## On the minimum direct gap, electron affinity and ionisation energy of films with (11-20) faces

We calculated the minimum direct gap, electron affinity and ionisation energy of 7 films with (11-20) faces with PBE in CP2K 2026.2. The table reports the results. The structures used here come from an earlier relaxation with PBEsol.

\begin{tabular}{lrrrrr}
\hline
crystal & crystal structure & film & minimum direct gap (eV) & electron affinity (eV) & ionisation energy (eV) \\
\hline
ZnCdAsI(11-20) & R3m & 4.4 Å & 2.614 & 3.16 & 5.61 \\
Ga2AsN(11-20) & R3m & 3.6 Å & 2.230 & 3.35 & 5.44 \\
AlN(11-20) & P6\_3/mmc & 6.6 Å & 2.163 & 2.84 & 5.00 \\
In2SbP(11-20) & R3m & 4.4 Å & 1.654 & 3.58 & 5.07 \\
GaAlAs2(11-20) & P3m1 & 10.0 Å & 1.544 & 3.95 & 5.29 \\
AlBP2(11-20) & P3m1 & 13.9 Å & 0.777 & 4.20 & 4.68 \\
AlInCu2O4(11-20) & R-3m & 4.6 Å & 0.322 & 4.17 & 4.47 \\
\hline
\end{tabular}

Of all crystals in the table, ZnCdAsI(11-20) has the largest minimum direct gap, at 2.614 eV. The smallest minimum direct gap belongs to AlInCu2O4(11-20), at 0.322 eV. On the whole, the crystals with the larger minimum direct gap are also those with the higher ionisation energy.

The tendency does not hold for AlN(11-20) and GaAlAs2(11-20). Although the minimum direct gap is larger for AlN(11-20), at 2.163 eV compared with 1.544 eV, its ionisation energy of 5.00 eV is lower than the 5.29 eV of GaAlAs2(11-20). Averaged over the 4 crystals that contain aluminium, the minimum direct gap is 1.202 eV. For the remaining crystals the mean is 2.166 eV.